Listed below are effective electron mass and density of 18 crystals of space group Cm. All values were calculated with PBE+D3 using SIESTA 5.4.2.

| crystal | electron mass (mₑ) | density (g/cm³) |
|---|---|---|
| Al2GaInSiO8 | 0.361 | 4.7 |
| Bi2IBr | 0.276 | 6.9 |
| Cd5Pb3Te8 | 0.211 | 6.5 |
| Mg2Zn3CdO6 | 0.205 | 4.9 |
| MgZnCdO3 | 0.187 | 5.1 |
| Mg3HgTeS3 | 0.175 | 4.0 |
| Mg3ZnSe4 | 0.170 | 3.7 |
| AlGaInP3 | 0.163 | 3.7 |
| Mg2ZnCd3O6 | 0.159 | 5.3 |
| AlGaInN3 | 0.158 | 5.6 |
| Ga7InSe4S4 | 0.142 | 4.4 |
| Be3Cd4Te6Se | 0.137 | 5.6 |
| MgZn3Se4 | 0.121 | 4.6 |
| Ga2In2Se3S | 0.090 | 4.9 |
| GaInP2 | 0.078 | 4.4 |
| Zn3Cd4Te6Se | 0.071 | 5.6 |
| Zn3Cd5Te8 | 0.070 | 5.6 |
| AlGa5As6 | 0.032 | 4.8 |

Knowing the density of a crystal here says little about its effective electron mass. For the 7 crystals that contain cadmium, the density averages 5.5 g/cm³. The remaining crystals average 4.7 g/cm³.